**Results for crystals of space group R3: band gaps**

The table below lists the band gaps of 10 crystals of space group R3, as calculated with HSE06@PBE in GPAW. A prior relaxation with PBE provided the crystal structures on which these calculations are based. No calculation is needed for the mean atomic mass, since it follows from the formula alone.

\begin{tabular}{lrr}
\hline
crystal & mean atomic mass (u) & band gap (eV) \\
\hline
Hf3Ge3N8 & 62 & 2.195 \\
ZrHfCd2O6 & 59 & 3.829 \\
MgHf2CdO6 & 59 & 5.041 \\
Mg5ZnSe6 & 55 & 3.187 \\
Ga6AsP5 & 54 & 1.869 \\
Ba3Mg2HgB3O9F3 & 43 & 4.379 \\
AlGa5N6 & 38 & 3.333 \\
InB2P3 & 38 & 1.175 \\
YAl2InO6 & 35 & 4.850 \\
Li2GeTeO6 & 31 & 3.126 \\
\hline
\end{tabular}

Looking at the band gap column, MgHf2CdO6 stands at the top with 5.041 eV, whereas InB2P3, at 1.175 eV, has the smallest band gap of the table. No clear connection between the mean atomic mass and the band gap can be seen in these results. If the crystals that contain oxygen are taken separately, their 5 values of band gap average 4.245 eV, whereas the others average 2.352 eV.